# Calculated band gap and effective hole mass of crystals that contain thallium

This table covers 8 crystals that contain thallium. For each crystal it gives the band gap and effective hole mass. The values come from calculations with PBEsol, run in VASP 6.6.1.

| crystal | band gap (eV) | hole mass (mₑ) |
|---|---|---|
| Cs2ScTlCl6 (Fm-3m) | 3.3 | 0.65 |
| Tl3SeO4F (I4/mcm) | 2.7 | 0.85 |
| KLi3Tl2I3Br3 (Cm) | 2.5 | 0.83 |
| Ba2NaTlI6 (P4/mmm) | 2.4 | 1.79 |
| Tl3SbS3 (R3m) | 1.1 | 0.35 |
| ScTlS2 (R-3m) | 0.6 | 0.29 |
| TlNiAgF4 (I4mm) | 0.5 | 1.34 |
| AlInTl2Se4 (I-42m) | 0.4 | 0.47 |

No clear link between the band gap and the effective hole mass appears in this table.